What follows is a table of 14 films that contain niobium together with their surface energy, density of states near the Fermi level, work function and mean nearest-neighbour distance, each value calculated with PBE in Quantum ESPRESSO 7.5.

| crystal | crystal structure | film | surface energy (J/m²) | DOS within 0.2 eV of the Fermi level (states/eV per atom) | work function (eV) | mean nearest-neighbour distance (Å) |
|---|---|---|---|---|---|---|
| NbReSi4(100) | C2/m | 11.9 Å | 1.93 | 0.480 | 5.1 | 2.529 |
| TiNbO4(100) | Cmmm | 13.4 Å | 0.54 | 0.499 | 4.7 | 1.920 |
| NbIrGe(010) | Pnma | 7.8 Å | 2.23 | 0.837 | 4.6 | 2.520 |
| NbW2(010) | Cmmm | 4.5 Å | 2.83 | 1.109 | 4.5 | 2.634 |
| NbAl3Pt2(110) | Pmc2_1 | 7.4 Å | 1.41 | 0.526 | 4.5 | 2.499 |
| Ta2NbN3(10-10) | P-62c | 13.6 Å | 3.02 | 0.379 | 4.5 | 2.053 |
| Nb3Te4(0001) | P6_3/m | 3.6 Å | 0.43 | 0.756 | 4.3 | 2.752 |
| NbN(11-20) | WC type | 14.8 Å | 2.86 | 0.357 | 4.1 | 2.189 |
| NbSi2(0001) | P6_422 | 8.8 Å | 2.25 | 0.793 | 4.0 | 2.582 |
| NbSiC2(11-20) | P3m1 | 6.4 Å | 1.73 | 0.323 | 4.0 | 1.898 |
| Nb2CO(11-20) | P-6m2 | 6.0 Å | 2.45 | 0.726 | 3.9 | 2.138 |
| TiNbCN(11-20) | R3m | 7.7 Å | 2.86 | 0.478 | 3.5 | 2.075 |
| Nb6C5(110) | C2/m | 9.1 Å | 2.71 | 0.516 | 3.3 | 2.092 |
| Zr2TiNbN4(010) | C2/m | 6.3 Å | 2.46 | 0.513 | 3.1 | 2.068 |

Comparing the columns shows that a higher density of states near the Fermi level mostly accompanies a larger mean nearest-neighbour distance, even if the pattern has exceptions. The tendency does not hold for NbReSi4(100) and Nb2CO(11-20). Here the crystal with the larger mean nearest-neighbour distance is NbReSi4(100) (2.529 Å against 2.138 Å), but the density of states near the Fermi level of NbReSi4(100) (0.480 states/eV per atom) is lower than that of Nb2CO(11-20) (0.726 states/eV per atom). Likewise, NbN(11-20) has a larger mean nearest-neighbour distance than TiNbO4(100) (2.189 Å against 1.920 Å), and still the density of states near the Fermi level of NbN(11-20) is lower, with 0.357 states/eV per atom compared with 0.499 states/eV per atom. The comparison of NbReSi4(100) with NbIrGe(010) shows that nearly equal mean nearest-neighbour distance (2.529 Å against 2.520 Å) can come with a clearly different density of states near the Fermi level (0.480 states/eV per atom against 0.837 states/eV per atom). The 4 crystals that contain nitrogen have a mean density of states near the Fermi level of 0.432 states/eV per atom, while the remaining crystals average 0.656 states/eV per atom.